This brief covers 8 crystals that contain calcium. The minimum direct gaps in the table come from my PBE0@PBE calculations in GPAW 26.7.0. I used structures that had already been relaxed with PBE. Mean atomic masses come from the chemical formulas and are not part of the computed results.

| crystal | structure | minimum direct gap (eV) | mean atomic mass (u) |
|---|---|---|---|
| Sr2CaMoO6 | Fm-3m | 4.6 | 41 |
| CaSb2O6 | P-31m | 5.4 | 42 |
| CaZrAl2O6 | R32 | 6.3 | 28 |
| K2Ca2AsP | P4mm | 2.9 | 44 |
| CaZnI2F2 | R-3m | 5.6 | 66 |
| K5SrCaP3 | I-4m2 | 1.7 | 42 |
| CaZnPt3O8 | R3m | 3.9 | 63 |
| CaSnO2 | R3m | 3.9 | 48 |

- For minimum direct gap, the range runs from 1.7 eV for K5SrCaP3 up to 6.3 eV for CaZrAl2O6.
- In this table, the mean atomic mass and the minimum direct gap show no clear relation.
- Averaged over the 5 crystals that contain oxygen, the minimum direct gap is 4.8 eV, against 3.4 eV for the rest.